For 8 crystals of two elements, we compute the effective hole mass and minimum direct gap with WC, using SIESTA, and collect the results in the table below. For the geometry, we rely on a prior relaxation with r2SCAN. The formula of each crystal fixes its mean atomic mass, so this column is not a result of the calculations.

| crystal | structure | hole mass (mₑ) | minimum direct gap (eV) | mean atomic mass (u) |
|---|---|---|---|---|
| Sr3As4 | Fdd2 | 1.0 | 0.848 | 80 |
| Li2S | Pn-3m | 2.8 | 3.005 | 15 |
| Ag2S | Pn-3m | 0.6 | 1.684 | 83 |
| Sr3P4 | Fdd2 | 1.1 | 0.983 | 55 |
| Sr2Si | Pnma | 0.2 | 0.325 | 68 |
| Cu2S | Pn-3m | 0.5 | 1.533 | 53 |
| Nb2O5 | Pbam | 4.0 | 2.498 | 38 |
| Sr2Ge | Pnma | 0.2 | 0.386 | 83 |

The effective hole mass and the minimum direct gap mostly rise together: a larger effective hole mass usually comes with a larger minimum direct gap. Sr3As4 does not follow this trend. Its effective hole mass is larger than that of Cu2S (1.0 mₑ against 0.5 mₑ), but its minimum direct gap is smaller (0.848 eV against 1.533 eV).